Calculations with LDA in VASP supplied the density, volume per atom and band gap shown below for 8 crystals of space group Cmcm that contain oxygen. The mean atomic mass is not a calculated result but follows directly from the formula.

```
crystal  mean atomic mass (u)  density (g/cm³)  volume per atom (Å³)  band gap (eV)
ReBiO4                     77              9.7                 13.06          0.000
BaZnSO                     63              5.6                 18.56          2.014
VMnO4                      28              4.5                 10.50          0.000
CaTi2O5                    27              3.2                 14.21          2.726
MgTi2O5                    25              3.8                 11.01          2.756
CrHO2                      21              4.4                  8.11          0.426
MgSiO3                     20              4.2                  7.97          5.328
Li4SiO4                    13              2.6                  8.67          5.602
```

As a rule, though not without exceptions, the crystals whose volume per atom is larger also have the higher mean atomic mass. Compared with ReBiO4, BaZnSO has the larger volume per atom (18.56 Å³ against 13.06 Å³) and yet the lower mean atomic mass (63 u against 77 u). The volume per atom is largest for BaZnSO and smallest for MgSiO3, the two values being 18.56 Å³ and 7.97 Å³.

With LDA, calculated band gaps are generally smaller than those measured.